Films with (001) faces and their calculated minimum direct gap, ionisation energy and electron affinity

For 8 films with (001) faces, the minimum direct gap, ionisation energy and electron affinity given here were obtained from PBE calculations carried out with SIESTA 5.4.2. The geometries were taken from an earlier relaxation with PBEsol.

```
crystal         crystal structure                     film  minimum direct gap (eV)  ionisation energy (eV)  electron affinity (eV)
BaLa2ZrO6(001)             P2_1/c                   12.0 Å                      3.0                    3.91                   0.945
ZrO2(001)                P4_2/mnm                    9.7 Å                      3.8                    5.80                   2.022
Sc2InN3(001)                    –  10 Å, Sc at the surface                      0.7                    3.37                   2.635
La2CdSnO6(001)             P2_1/c                   12.0 Å                      1.8                    5.20                   3.409
CaMoO4(001)                I4_1/a                    5.7 Å                      3.5                    7.11                   3.560
YNbO4(001)                   P2/c                   13.1 Å                      3.5                    6.96                   3.648
TiO2(001)                I4_1/amd                   12.0 Å                      1.8                    5.95                   4.560
BiVO4(001)                 I4_1/a                   11.6 Å                      2.2                    6.99                   4.843
```

There is a general tendency for the ionisation energy to be higher in crystals whose electron affinity is larger. This is not without exceptions. TiO2(001), whose electron affinity of 4.560 eV is larger than that of CaMoO4(001) (3.560 eV), has an ionisation energy of 5.95 eV, which is lower than the 7.11 eV of CaMoO4(001). The ionisation energy is highest for CaMoO4(001), at 7.11 eV, and lowest for Sc2InN3(001), at 3.37 eV.